### Results for crystals of space group P-42_1m: band gaps

We calculated the band gaps of 7 crystals of space group P-42_1m with r2SCAN+rVV10 as implemented in VASP 6.6.1, and the values are collected in the table. Before the properties were calculated, each structure had been relaxed at the PBEsol level. The values of mean atomic mass were taken from the formulas and were not part of the computed results.

```
crystal  band gap (eV)  mean atomic mass (u)
WO3                1.5                    58
GeSnO4             1.6                    43
SnSiO4             2.7                    35
YNbO4              2.9                    41
TaNbO4             0.0                    56
TaMoO4             0.0                    57
BaSe3              1.3                    94
```

The mean atomic mass tended to be lower where the band gap was larger, with some exceptions. Compared with TaNbO4, WO3 had a larger band gap (1.5 eV against 0.0 eV) but a higher mean atomic mass (58 u against 56 u), contrary to the trend.